Computed outward shift of the neighbours, defect formation energy, maximum shift of a host atom and maximum gap near the Fermi level of selected phosphorus vacancies

This table holds calculated outward shift of the neighbours, defect formation energy, maximum shift of a host atom and maximum gap near the Fermi level for 8 phosphorus vacancies. The calculations were done in GPAW at the r2SCAN level.

| crystal | crystal structure | defect | mean outward shift of neighbours (Å) | defect formation energy (eV) | max. shift of a host atom (Å) | max. gap near the Fermi level (eV) |
|---|---|---|---|---|---|---|
| B2PN | P3m1 | P vacancy, cell of 35 atoms | -0.17 | 2.719 | 0.3 | 1.11 |
| Al4As3P | Pmm2 | P vacancy, cell of 31 atoms | -0.17 | 4.773 | 0.3 | 0.86 |
| Al3As2P | I-4m2 | P vacancy, cell of 29 atoms | -0.16 | 4.894 | 0.2 | 1.20 |
| B6P | R-3m | P vacancy, cell of 27 atoms | 0.03 | 6.614 | 0.1 | 0.43 |
| Na3P | P6_3/mmc | P vacancy, cell of 23 atoms | 0.09 | 3.320 | 0.4 | 0.94 |
| Al2AsP | Pm | P vacancy (site 1 of 3), cell of 23 atoms | -0.12 | 4.593 | 0.4 | 0.68 |
| AlP | Pa-3 | P vacancy, cell of 31 atoms | -0.10 | 2.542 | 0.5 | 0.83 |
| AlIn2SbP2 | Imm2 | P vacancy (next to 2 Al and 2 In), cell of 29 atoms | -0.27 | 3.473 | 0.6 | 0.32 |

The maximum shift of a host atom ranges from 0.1 Å for the P vacancy in B6P to 0.6 Å for the P vacancy in AlIn2SbP2. If one sorts the crystals by maximum shift of a host atom, the defect formation energy mostly moves the other way: a larger maximum shift of a host atom tends to come with a lower defect formation energy. The tendency does not hold for the P vacancy in Al2AsP and the P vacancy in B2PN. With 0.4 Å against 0.3 Å, the P vacancy in Al2AsP has the larger maximum shift of a host atom, but with 4.593 eV against 2.719 eV, its defect formation energy is higher. The defect energies refer to neutral defects, with atoms exchanged with the pure elements.